Calculated data: volumes per atom of 9 crystals that contain ruthenium. Method: PBEsol. Program: VASP. The mean atomic mass is not a calculated result. It follows from the formula.

<table>
<tr><th>crystal</th><th>volume per atom (Å³)</th><th>mean atomic mass (u)</th></tr>
<tr><td>RuCO3 (R-3c)</td><td>8.99</td><td>32</td></tr>
<tr><td>RuN (zinc blende)</td><td>11.39</td><td>58</td></tr>
<tr><td>NbRu3C (Pm-3m)</td><td>12.88</td><td>82</td></tr>
<tr><td>Ru3Si (Fm-3m)</td><td>13.19</td><td>83</td></tr>
<tr><td>RuMoP (Pnma)</td><td>13.26</td><td>76</td></tr>
<tr><td>TiRu (CsCl type)</td><td>14.12</td><td>74</td></tr>
<tr><td>NbRu (P4/mmm)</td><td>15.44</td><td>97</td></tr>
<tr><td>YRu2Si2 (I4/mmm)</td><td>16.27</td><td>69</td></tr>
<tr><td>RuS3 (P2_1/m)</td><td>17.52</td><td>49</td></tr>
</table>

The largest volume per atom is that of RuS3, at 17.52 Å³. The smallest volume per atom is that of RuCO3, at 8.99 Å³. No clear trend connects volume per atom with mean atomic mass for these crystals.